A look at maximum gap near the Fermi level and maximum atomic spin moment in point defects in crystals that contain barium

Calculations with PBEsol, run in GPAW, supplied the maximum gap near the Fermi level and maximum atomic spin moment of the 6 point defects in crystals that contain barium collected in the table below. The geometry of each crystal came from an earlier relaxation with PBE, a method other than the one used for the values here.

```
crystal    crystal structure                      defect  max. gap near the Fermi level (eV)  max. spin moment of an atom (μB)
BaFeF4                Cmc2_1  Cu-doped, cell of 24 atoms                                0.36                             3.747
BaTiO3                   R3m                     16.7% N                                1.00                             0.283
BaSnO3      cubic perovskite   V-doped, cell of 40 atoms                                1.06                             0.843
Ba2ZrTiO6               P4mm                     16.7% N                                1.20                             0.263
Ba2I2O                  Ibam                      25% Se                                2.46                             0.294
BaBe3O4                P-62c  Cl-doped, cell of 64 atoms                                3.42                             0.030
```

In most cases, the crystals with the larger maximum gap near the Fermi level turn out to be the ones with the smaller maximum atomic spin moment. The comparison between V-doped BaSnO3 and BaTiO3 with 16.7% N breaks the pattern. The maximum gap near the Fermi level is 1.06 eV for V-doped BaSnO3 and 1.00 eV for BaTiO3 with 16.7% N, but the maximum atomic spin moment of V-doped BaSnO3, 0.843 μB, is larger than the 0.283 μB found for BaTiO3 with 16.7% N. The maximum gap near the Fermi level spans a range from 0.36 eV for Cu-doped BaFeF4 up to 3.42 eV for Cl-doped BaBe3O4.